### Calculated volume per atom and density of crystals of space group P6_3/mmc

The following table gives volume per atom and density for 10 crystals of space group P6_3/mmc. These are calculated values, obtained with SevenNet 0.13.0 at the SevenNet-0 level. Unlike the other columns, the mean atomic mass is fixed by the formula and not calculated.

| crystal | volume per atom (Å³) | mean atomic mass (u) | density (g/cm³) |
|---|---|---|---|
| TiC | 12.255 | 29.94 | 4.06 |
| Zn4AlInO7 | 12.032 | 39.64 | 5.47 |
| TiMn2 | 12.678 | 52.58 | 6.89 |
| Ti2GaFe3 | 13.217 | 55.50 | 6.97 |
| Li2MgPb | 22.489 | 61.35 | 4.53 |
| MnNiGe | 12.586 | 62.09 | 8.19 |
| NbFe2 | 13.024 | 68.20 | 8.70 |
| NiPd3 | 14.387 | 94.49 | 10.91 |
| InAg2 | 19.935 | 110.19 | 9.18 |
| Re | 15.110 | 186.21 | 20.46 |

The data suggest that the volume per atom is generally larger for crystals with a higher mean atomic mass. This does not hold for every pair. NiPd3 has the higher mean atomic mass (94.49 u against 61.35 u for Li2MgPb), yet its volume per atom is smaller: 14.387 Å³ against 22.489 Å³. A similar mean atomic mass does not guarantee a similar volume per atom. Li2MgPb (61.35 u) and MnNiGe (62.09 u) have volumes per atom of 22.489 Å³ and 12.586 Å³ respectively.